**Comparison of crystals of two elements by calculated density and maximum zone-centre phonon frequency without LO shift**

For 14 crystals of two elements, the density and maximum zone-centre phonon frequency without LO shift were calculated with CHGNet 0.3.0 using the chgnet package, and the results are given in the table.

| crystal | structure | density (g/cm³) | max. phonon at Γ, no LO shift (cm⁻¹) |
|---|---|---|---|
| ThRu2 | cubic Laves | 12.797 | 47 |
| LaIn3 | Cu3Au type | 7.285 | 71 |
| FeTe | rock salt | 8.073 | 84 |
| PdBi | NiAs type | 11.278 | 121 |
| Ag3Pt | Cu3Au type | 12.560 | 161 |
| Si3Ge5 | P-43m | 4.111 | 213 |
| SiGe | zinc blende | 3.779 | 238 |
| ZrN | rock salt | 7.112 | 248 |
| NbS | NiAs type | 6.561 | 261 |
| LiF | wurtzite | 2.031 | 449 |
| Y2O3 | P-3m1 | 5.401 | 482 |
| SnO2 | P4_2/nmc | 7.034 | 595 |
| GeO2 | P6_222 | 3.443 | 889 |
| SiC2 | P3m1 | 3.320 | 1000 |

In most cases, the maximum zone-centre phonon frequency without LO shift is lower where the density is higher. Counter to the trend, SnO2 shows a maximum zone-centre phonon frequency without LO shift of 595 cm⁻¹, which is higher than the 238 cm⁻¹ found for SiGe, even though SnO2 has the higher density (7.034 g/cm³ against 3.779 g/cm³). When the table is divided into the 3 crystals that contain silicon and the others, mean densities of 3.737 g/cm³ and 7.598 g/cm³ are found, respectively. Values of the density range from 2.031 g/cm³ for LiF to 12.797 g/cm³ for ThRu2.